Mercury-doped crystals: change in volume per atom and distance to the site's neighbours

Using r2SCAN in VASP, we obtain the change in volume per atom and distance to the site's neighbours of 18 mercury-doped crystals. The table below lists the results.

```
crystal     crystal structure                      defect  change in volume (%)  mean distance to neighbours (Å)
ZnTe                   P6_422  Hg-doped, cell of 24 atoms                  1.81                            2.844
Al2Ru                    Fddd  Hg-doped, cell of 24 atoms                  2.24                            2.723
GaIn4As5                  R3m  Hg-doped, cell of 30 atoms                 -0.17                            2.628
Li3TlTe3                Pm-3m  Hg-doped, cell of 28 atoms                 -1.58                            2.925
Li2CdPb               Heusler  Hg-doped, cell of 32 atoms                 -0.26                            2.897
AlGaAsP                  Pmm2  Hg-doped, cell of 32 atoms                  1.19                            2.552
CsAu                CsCl type  Hg-doped, cell of 32 atoms                  1.12                            3.856
Ga2In2As3P                R3m  Hg-doped, cell of 32 atoms                 -0.32                            2.582
Sr3AlAs3                 Cmce  Hg-doped, cell of 28 atoms                  1.40                            2.698
GaIn2N3                  P3m1  Hg-doped, cell of 24 atoms                  0.58                            2.259
AlIn4As3P2                R3m  Hg-doped, cell of 30 atoms                 -0.20                            2.609
GaInSbAs                 P3m1  Hg-doped, cell of 36 atoms                  0.85                            2.727
Sc3InN4                  P2/c  Hg-doped, cell of 32 atoms                  0.70                            2.403
Al3Ru2                 I4/mmm  Hg-doped, cell of 25 atoms                  2.30                            2.853
AlAs                rock salt  Hg-doped, cell of 32 atoms                  1.77                            2.762
GaAlAs2                   R3m  Hg-doped, cell of 28 atoms                  1.40                            2.606
LaTl3              Cu3Au type  Hg-doped, cell of 32 atoms                 -0.30                            3.416
PbTe                rock salt  Hg-doped, cell of 32 atoms                 -1.04                            3.185
```

Hg-doped Al3Ru2 has the largest change in volume per atom in the table, 2.30 %, and Hg-doped Li3TlTe3 has the smallest, -1.58 %. We find no clear connection between the distance to the site's neighbours and the change in volume per atom of these crystals. With 2.897 Å and 2.853 Å, the distance to the site's neighbours of Hg-doped Li2CdPb and Hg-doped Al3Ru2 is almost equal, while the change in volume per atom is -0.26 % for Hg-doped Li2CdPb and 2.30 % for Hg-doped Al3Ru2.